Crystals that contain vanadium: density and volume per atom

We calculate the density and volume per atom of 13 crystals that contain vanadium. We use SevenNet-0 and run the calculations in SevenNet. The table below shows the results. The mean atomic mass is not a calculated result. It follows from the formula alone.

| crystal | density (g/cm³) | mean atomic mass (u) | volume per atom (Å³) |
|---|---|---|---|
| TaV2 (cubic Laves) | 10.338 | 94 | 15.14 |
| HfVSe4 (Pc) | 6.793 | 91 | 22.22 |
| Ta2VC3 (C2/c) | 11.727 | 75 | 10.59 |
| VCo2Sn (Heusler) | 8.734 | 72 | 13.67 |
| ZrV (CsCl type) | 6.447 | 71 | 18.31 |
| TaV2Co6Ni3 (R-3m) | 9.844 | 68 | 11.42 |
| TaVO5 (I4mm) | 4.198 | 45 | 17.62 |
| Sr2VO4 (I4/mmm) | 5.035 | 41 | 13.67 |
| HfTiV2O8 (C222) | 5.168 | 38 | 12.22 |
| VSi2 (I4/mmm) | 4.619 | 36 | 12.84 |
| VCrB2 (Amm2) | 5.931 | 31 | 8.72 |
| VCrO4 (I4_1md) | 4.459 | 28 | 10.36 |
| Li2ScVO4 (P2/m) | 3.624 | 22 | 9.95 |

- Crystals with a larger volume per atom mostly have a higher mean atomic mass as well.
- An exception is Sr2VO4 against Ta2VC3. Its volume per atom is larger (13.67 Å³ against 10.59 Å³), yet its mean atomic mass is lower (41 u against 75 u).
- VCrB2 shows the smallest volume per atom, 8.72 Å³. HfVSe4 shows the largest, 22.22 Å³.